# Films that contain germanium: mean nearest-neighbour distance and work function

Calculated values of mean nearest-neighbour distance and work function for 10 films that contain germanium follow. Method: r2SCAN, program: unnamed code.

| crystal | crystal structure | film | mean nearest-neighbour distance (Å) | work function (eV) |
|---|---|---|---|---|
| Sc5GeTe4(100) | I4/m | 9.1 Å | 2.7458 | 3.259 |
| AlNi3Ge2(001) | – | 9 Å, Al at the surface | 2.3192 | 4.040 |
| ScZrGa2Ge2(010) | Amm2 | 3.9 Å | 2.6865 | 4.122 |
| VGe2(11-20) | P6_222 | 6.3 Å | 2.5229 | 4.209 |
| WSiGe(110) | – | 14 Å, Ge at the surface | 2.5615 | 4.299 |
| VMo4Si2Ge(101) | I4/mcm | 8.6 Å | 2.5198 | 4.311 |
| NiGe(001) | – | 12 Å, Ge at the surface | 2.3328 | 4.539 |
| NiPdGe2(100) | Pmn2_1 | 7.0 Å | 2.3637 | 4.580 |
| CoIrSiGe(100) | P2_1 | 13.8 Å | 2.3122 | 4.599 |
| Si6GeC(11-20) | R3m | 5.5 Å | 2.1629 | 5.085 |

The mean nearest-neighbour distance ranges from 2.1629 Å for Si6GeC(11-20) to 2.7458 Å for Sc5GeTe4(100). Where the work function is larger, the mean nearest-neighbour distance is usually smaller. Compare WSiGe(110) with AlNi3Ge2(001): work function 4.299 eV and 4.040 eV, mean nearest-neighbour distance 2.5615 Å and 2.3192 Å. Here the larger work function comes with the larger mean nearest-neighbour distance.